This table gives computed gap between filled and empty levels, change in volume per atom, distance to the site's neighbours and maximum atomic spin moment for 6 point defects in crystals that contain bromine. The calculations used PBEsol as implemented in Quantum ESPRESSO 7.5.

```
crystal       crystal structure                      defect  gap between filled and empty levels (eV)  change in volume (%)  mean distance to neighbours (Å)  max. spin moment of an atom (μB)
Li4H8Br3ClO4                 Pm                      25% Ni                                       0.0                 -2.57                           2.0139                             0.875
Mg2VBr6                   P-31m  Zn-doped, cell of 27 atoms                                       0.7                 -0.84                           2.6156                             2.473
SrBrF                    P4/nmm   S-doped, cell of 24 atoms                                       0.5                 -0.30                           3.1701                             0.697
CrAsBr                      R3m                    6.25% Si                                       0.1                  0.35                           2.4025                             2.340
KBr                   CsCl type  Te-doped, cell of 32 atoms                                       0.0                  1.70                           3.4934                             0.558
BaBrF                    P4/nmm                      25% Te                                       0.0                  3.51                           3.5332                             0.574
```

In most cases, the crystals with a larger gap between filled and empty levels also have a larger maximum atomic spin moment. S-doped SrBrF and Li4H8Br3ClO4 with 25% Ni run against this trend. S-doped SrBrF has the larger gap between filled and empty levels (0.5 eV against 0.0 eV). Yet its maximum atomic spin moment is smaller (0.697 μB against 0.875 μB).